**Crystals that contain magnesium and their calculated density, formation energy, volume per atom and band gap**

Calculations with PBEsol in VASP 6.6.1 provide the density, formation energy, volume per atom and band gap of the 13 crystals that contain magnesium compiled below.

\begin{tabular}{lrrrr}
\hline
crystal & density (g/cm³) & formation energy (eV/atom) & volume per atom (Å³) & band gap (eV) \\
\hline
Mg6Te5Se (P-3m1) & 4.8 & -0.8842 & 24.8 & 0.43 \\
MgZn6CdO8 (Cm) & 5.5 & -1.5705 & 12.3 & 0.76 \\
Mg2Zn4Ga3InO12 (Pm) & 5.4 & -1.8144 & 11.6 & 0.86 \\
MgAg2GeTe4 (I-4) & 5.5 & -0.2146 & 31.0 & 0.22 \\
Mg2ZnCdHg2Te6 (Pmm2) & 5.8 & -0.4339 & 33.0 & 0.62 \\
Mg2GeSnO6 (C2/m) & 5.6 & -2.0956 & 10.0 & 2.30 \\
MgBe2B2O6 (Pnnm) & 3.2 & -2.4566 & 7.6 & 6.02 \\
LaMgScO4 (Aem2) & 5.2 & -3.1889 & 12.5 & 3.45 \\
Mg3Al5 (Amm2) & 2.4 & 0.0222 & 18.2 & 0.00 \\
MgCd2SeS2 (I-4m2) & 4.3 & -0.8568 & 25.1 & 1.31 \\
MgHg4Te2Se3 (R3m) & 7.1 & -0.3407 & 30.7 & 0.00 \\
Mg2GeSnP4 (I-4) & 3.2 & -0.2900 & 23.3 & 1.48 \\
Mg2CdCu (Heusler) & 5.3 & -0.0551 & 17.6 & 0.00 \\
\hline
\end{tabular}

Separating the 5 crystals that contain oxygen from the others gives mean band gap values of 2.68 eV and 0.51 eV, respectively. For the majority of entries, a larger band gap is accompanied by a lower formation energy. The tendency does not hold for Mg2GeSnP4 relative to Mg6Te5Se: with 1.48 eV against 0.43 eV, Mg2GeSnP4 has the larger band gap, but its formation energy of -0.2900 eV/atom is higher than that of Mg6Te5Se, -0.8842 eV/atom.